The 15 crystals that contain tellurium in the table are listed with their elastic constant C13 and elastic constant C44. These were obtained from calculations with PBEsol in GPAW 26.7.0. Unlike the other columns, the mean atomic mass is fixed by the chemical formula.

```
crystal,C13 (GPa),mean atomic mass (u),C44 (GPa)
Cs2TeBr3Cl3 (R3m),6.19,82.16,6
CsLiTe (P4/nmm),11.70,89.15,7
Na2TeO3 (P-3),14.49,36.93,3
LiZnPTe4 (I-4),16.28,87.67,12
Pb4TeSeS2 (P3m1),16.72,137.44,10
Ge2SnTe3 (P3m1),26.63,107.80,42
Na2Ag2TeSe (P4mm),27.69,78.05,14
GeSnTeSe (R3m),29.92,99.48,41
InBiTe2 (R-3m),30.30,144.75,42
Zn2TeS (R3m),36.09,72.60,24
HgCdTe2 (P-4m2),36.42,142.05,20
Hg4TeS3 (P3m1),39.12,128.27,11
AlCd2CuTe4 (I-42m),41.49,103.22,25
HfSiTe (P4/nmm),42.10,111.39,48
ZrSiTe (P4/nmm),61.71,82.30,71
```

The elastic constant C44 and the elastic constant C13 tend to rise together. An exception: Ge2SnTe3, with a higher elastic constant C44 than Hg4TeS3 (42 GPa against 11 GPa), has an elastic constant C13 of 26.63 GPa, which is lower than the 39.12 GPa of Hg4TeS3. Likewise, GeSnTeSe has a higher elastic constant C44 than HgCdTe2 (41 GPa vs. 20 GPa) and nevertheless a lower elastic constant C13 (29.92 GPa vs. 36.42 GPa). The highest elastic constant C44 belongs to ZrSiTe (71 GPa), the lowest elastic constant C44 to Na2TeO3 (3 GPa).